In the table that follows, 11 point defects in crystals that contain germanium are listed together with their distance to the site's neighbours and change in volume per atom. These values were not measured but calculated, with PBE in Quantum ESPRESSO 7.5.

```
crystal      crystal structure                                             defect  mean distance to neighbours (Å)  change in volume (%)
HfTiSi2Ge2                F222                                              25% W                             2.75                  -2.4
Si4GeC5                     Cm                          N-doped, cell of 30 atoms                             1.93                  -0.8
Ge                        R-3m  12.5% Ga, +1.6% biaxial strain in the (111) plane                             2.50                  -0.3
SiGe7                    P-43m                         Al-doped, cell of 32 atoms                             2.49                   0.5
Ba3Al3SiGe2                R32                         Zn-doped, cell of 36 atoms                             2.51                   0.9
Mg2GeSnO6                   R3                         Bi-doped, cell of 40 atoms                             2.24                   1.5
Si2GeC                    P3m1                                             25% Ga                             2.10                   2.0
GePb               zinc blende                                             25% Bi                             2.84                   2.3
HfGeO4                    Cmmm                                              25% N                             2.07                   3.2
Hf3Ge3N8                    R3                          S-doped, cell of 28 atoms                             2.43                   5.1
Si3GeO8                   Pmmm                                           12.5% Cl                             2.44                  39.9
```

The distance to the site's neighbours and the change in volume per atom did not show any clear connection here. A similar distance to the site's neighbours did not mean a similar change in volume per atom. The crystals S-doped Hf3Ge3N8 and Si3GeO8 with 12.5% Cl had a distance to the site's neighbours of 2.43 Å and 2.44 Å, but a change in volume per atom of 5.1 % and 39.9 %.